**Net spin moment per atom and formation energy for a set of crystals that contain oxygen**

The table lists the net spin moment per atom and formation energy of 11 crystals that contain oxygen, all calculated with PBEsol in Quantum ESPRESSO. Whether every crystal listed can actually be made was not shown by these calculations. Some exist only on paper.

\begin{tabular}{lrrr}
\hline
crystal & structure & net moment per atom (μB) & formation energy (eV/atom) \\
\hline
MgCo4O5 & I-4m2 & 1.1 & -1.03 \\
CrO2 & rutile & 0.7 & -1.99 \\
Mn4FeCuO8 & F-43m & 0.5 & -1.50 \\
Na3Fe3GeO8 & P2/m & 0.5 & -1.52 \\
Ba2TiMnO6 & P4/mmm & 0.3 & -2.74 \\
AlFeBi2O6 & C2/m & 0.2 & -1.63 \\
Al2RuBiO6 & R3 & 0.1 & -1.90 \\
CdCu4O5 & Cm & 0.1 & -0.53 \\
Hf3VO8 & C2/m & 0.1 & -3.24 \\
NbRuO4 & P2\_1/c & 0.1 & -1.80 \\
CrIn2O4 & spinel & 0.0 & -1.43 \\
\hline
\end{tabular}

Sorting the crystals by net spin moment per atom did not bring the formation energies into any clear order. The calculated formation energy was highest for CdCu4O5 (-0.53 eV/atom) and lowest for Hf3VO8 (-3.24 eV/atom).